This table collects PBE results for the band gap, mean nearest-neighbour distance and ionisation energy of 15 films with (11-20) faces that contain arsenic. I performed the calculations with GPAW 26.7.0.

\begin{tabular}{lrrrrr}
\hline
crystal & crystal structure & film & band gap (eV) & mean nearest-neighbour distance (Å) & ionisation energy (eV) \\
\hline
Al5B5As8P2(11-20) & – & 9 Å, P at the surface & 0.4 & 2.144 & 4.98 \\
GaBAs2(11-20) & P3m1 & 3.7 Å & 1.4 & 2.155 & 5.35 \\
Al5B5Sb2As8(11-20) & – & 9 Å, Sb at the surface & 0.4 & 2.187 & 4.73 \\
AlInBAs3(11-20) & P3m1 & 5.9 Å & 0.3 & 2.280 & 4.57 \\
Al2AsP(11-20) & P3m1 & 15.7 Å & 1.6 & 2.393 & 5.39 \\
AlAs(11-20) & wurtzite & 4.0 Å & 2.0 & 2.422 & 5.70 \\
AlInAsP(11-20) & R3m & 12.4 Å & 1.1 & 2.461 & 5.11 \\
AlGaInAs3(11-20) & P3m1 & 6.2 Å & 0.5 & 2.507 & 5.02 \\
AlInAs2(11-20) & R3m & 8.4 Å & 1.2 & 2.514 & 5.17 \\
In2AsP(11-20) & R3m & 4.3 Å & 1.7 & 2.546 & 5.26 \\
Al2BiAs(11-20) & R3m & 8.6 Å & 0.7 & 2.550 & 4.69 \\
MgSnAs2(11-20) & R3m & 8.7 Å & 0.6 & 2.580 & 5.08 \\
AlInSbAs(11-20) & R3m & 6.5 Å & 0.2 & 2.597 & 4.93 \\
SrZn2As2(11-20) & P-3m1 & 4.3 Å & 1.3 & 2.598 & 4.22 \\
In2SbAs(11-20) & P3m1 & 4.5 Å & 1.6 & 2.671 & 5.13 \\
\hline
\end{tabular}

Crystals with a larger band gap tend to have a higher ionisation energy as well. An exception is found for SrZn2As2(11-20) and Al5B5As8P2(11-20): the band gap of SrZn2As2(11-20) is larger (1.3 eV against 0.4 eV), yet its ionisation energy is lower (4.22 eV against 4.98 eV). The band gap ranges from 0.2 eV for AlInSbAs(11-20) to 2.0 eV for AlAs(11-20).